# Computed elastic constant C33, shear modulus and volume per atom for crystals that contain copper

The table lists the elastic constant C33, shear modulus and volume per atom of 13 crystals that contain copper, calculated with SevenNet-l3i5 in SevenNet. These results do not establish that every crystal listed can be made. Some exist only as computed structures.

| crystal | structure | C33 (GPa) | shear modulus (GPa) | volume per atom (Å³) |
|---|---|---|---|---|
| LiCuI2 | P4/mmm | 40.30 | 11.48 | 25.095 |
| Ba2CuSe3 | P-6 | 46.68 | 2.25 | 39.774 |
| Cu2HgSnSe4 | I-4 | 65.75 | 16.00 | 25.513 |
| LaYCu2Sb4 | P4mm | 79.53 | 23.57 | 24.089 |
| ZnGaCu2 | P4/mmm | 112.78 | 14.23 | 13.390 |
| GaCuO2 | R3m | 127.74 | 18.59 | 12.388 |
| CdCu2O3 | P3m1 | 141.31 | 11.42 | 13.462 |
| InCuAu2 | P3m1 | 155.65 | 10.30 | 18.054 |
| ZnCd2CuO4 | P3m1 | 170.66 | 19.52 | 14.443 |
| Sc2CuSiN4 | P-6m2 | 212.34 | 21.35 | 11.433 |
| Al3CuPt | P-3m1 | 235.99 | 32.46 | 15.743 |
| Al3CoCu | P3m1 | 246.71 | 54.70 | 14.202 |
| Ga3InCu4O8 | P-3m1 | 427.94 | 49.10 | 12.051 |

A higher shear modulus mostly goes with a higher elastic constant C33, though not in every case. Compared with InCuAu2, Cu2HgSnSe4 has a higher shear modulus (16.00 GPa versus 10.30 GPa) and yet a lower elastic constant C33 (65.75 GPa versus 155.65 GPa). LaYCu2Sb4 and CdCu2O3 likewise deviate from the trend. With 23.57 GPa, the shear modulus of LaYCu2Sb4 is higher than the 11.42 GPa of CdCu2O3, but the elastic constant C33 of LaYCu2Sb4 is lower: 79.53 GPa against 141.31 GPa. Al3CoCu has the highest shear modulus (54.70 GPa) and Ba2CuSe3 the lowest shear modulus (2.25 GPa).